**Computed maximum atomic spin moments, crystals of space group P2/m**

The table below lists the maximum atomic spin moments of 11 crystals of space group P2/m, which we calculate with PBEsol in GPAW. The mean atomic mass is not a calculated result. It follows from the formula.

| crystal | mean atomic mass (u) | max. spin moment of an atom (μB) |
|---|---|---|
| CoAgAu2Sn4 | 129 | 0.33 |
| Al7Co5Pt2 | 62 | 0.62 |
| CoCu | 61 | 1.65 |
| NiCu | 61 | 0.46 |
| Co2Cu | 60 | 1.66 |
| FeCo3 | 58 | 2.46 |
| CrAgSnS4 | 58 | 2.62 |
| MnFe3Ni4 | 57 | 2.49 |
| TaFeS2O2 | 55 | 2.48 |
| MnNi3F8 | 32 | 4.30 |
| Mn3FeF8 | 31 | 4.41 |

The table shows a tendency for maximum atomic spin moment to fall where mean atomic mass rises. One departure is seen for CrAgSnS4, whose mean atomic mass of 58 u is higher than the 55 u of TaFeS2O2, while its maximum atomic spin moment of 2.62 μB is larger than the 2.48 μB of TaFeS2O2. On average, the maximum atomic spin moment comes to 3.73 μB for the 3 crystals that contain manganese and to 1.53 μB for the rest.